## Volume per atom and band gap for a set of crystals that contain gallium

This table covers 7 crystals that contain gallium. For each, it gives the volume per atom and band gap, calculated with PBEsol in VASP. These calculations do not show whether all of these crystals can be made. Some exist only on paper.

\begin{tabular}{lrr}
\hline
crystal & volume per atom (Å³) & band gap (eV) \\
\hline
GaGeSn2 (Cm) & 22.39 & 0.00 \\
Ga2CdSiO6 (P-6m2) & 11.64 & 0.00 \\
Al2GaInTe2Se2 (C2) & 25.78 & 0.00 \\
BaGaSiH (P3m1) & 19.89 & 0.44 \\
Ga2PbTe4 (Cccm) & 30.92 & 0.54 \\
Al2GaInSb2AsP (Cm) & 26.39 & 0.55 \\
Y7GaN8 (P-6m2) & 16.17 & 0.96 \\
\hline
\end{tabular}

In this table, band gap and volume per atom show no clear relation.